Results for crystals of space group P-3m1: Fermi velocities

For 10 crystals of space group P-3m1, the Fermi velocities were calculated with WC using FLEUR. The results are collected in the following table. The atomic positions and cell parameters were fixed at the result of a preceding relaxation with PBEsol. The mean atomic mass requires no calculation of the crystal, as it is fixed by the chemical formula.

| crystal | mean Fermi velocity (×10⁵ m/s) | mean atomic mass (u) |
|---|---|---|
| NbMoN2 | 6.1 | 54.2 |
| HfCrN2 | 3.5 | 64.6 |
| HfMoN2 | 3.9 | 75.6 |
| NiRu2 | 3.6 | 86.9 |
| AlCu2Pt | 6.1 | 87.3 |
| VMnSb2 | 2.2 | 87.4 |
| HfWN2 | 4.2 | 97.6 |
| RuMo | 4.4 | 98.5 |
| PdPtSe2 | 4.7 | 114.9 |
| PdPtTe2 | 5.8 | 139.2 |

The Fermi velocity and the mean atomic mass do not appear to be related in any systematic way here. Averaged over the 3 crystals that contain platinum, the Fermi velocity is 5.5 ×10⁵ m/s. For the others, the average is 4.0 ×10⁵ m/s.